Crystals that contain niobium: computed formation energy, density and mean nearest-neighbour distance

The table lists the formation energy, density and mean nearest-neighbour distance of 14 crystals that contain niobium, which we calculate with r2SCAN in the unnamed plane-wave code. The formula fixes the mean atomic mass, so this column is not a calculated result.

\begin{tabular}{lrrrrr}
\hline
crystal & structure & formation energy (eV/atom) & density (g/cm³) & mean nearest-neighbour distance (Å) & mean atomic mass (u) \\
\hline
NbPO5 & P4/nmm & -2.692 & 3.983 & 1.59 & 29 \\
Nb2Si3Sn2C3 & R3m & 0.358 & 5.801 & 2.15 & 54 \\
Ti2NbC2N & I4mm & -1.229 & 6.064 & 2.13 & 38 \\
NbInO4 & Cmmm & -2.455 & 6.086 & 2.00 & 45 \\
TaNbSe8 & P422 & -0.578 & 6.563 & 2.57 & 91 \\
TiNbGe & P3m1 & -0.072 & 6.768 & 2.73 & 71 \\
NbB2 & P6/mmm & -0.756 & 6.867 & 2.01 & 38 \\
YNbN2 & P6\_3/mmc & -1.659 & 7.156 & 2.28 & 52 \\
NbMoSi & P3m1 & 0.095 & 7.237 & 2.50 & 72 \\
Nb3Al2Mo3 & R32 & -0.259 & 7.934 & 2.60 & 78 \\
NbAlCuAg & P4mm & -0.116 & 7.935 & 2.64 & 73 \\
NbMoGe4 & P4/mmm & -0.171 & 8.493 & 2.71 & 80 \\
Hf2Ti2NbN5 & Imm2 & -1.744 & 9.585 & 2.18 & 62 \\
TaNb & CsCl type & 0.006 & 12.610 & 2.86 & 137 \\
\hline
\end{tabular}

The mean nearest-neighbour distance and the mean atomic mass tend to move together: where the mean nearest-neighbour distance is larger, the mean atomic mass is usually higher too. A case that does not fit is the comparison of TiNbGe (mean nearest-neighbour distance 2.73 Å, mean atomic mass 71 u) with TaNbSe8 (mean nearest-neighbour distance 2.57 Å, mean atomic mass 91 u), where the larger mean nearest-neighbour distance is accompanied by a lower mean atomic mass. The mean nearest-neighbour distance spans from 1.59 Å for NbPO5 to 2.86 Å for TaNb.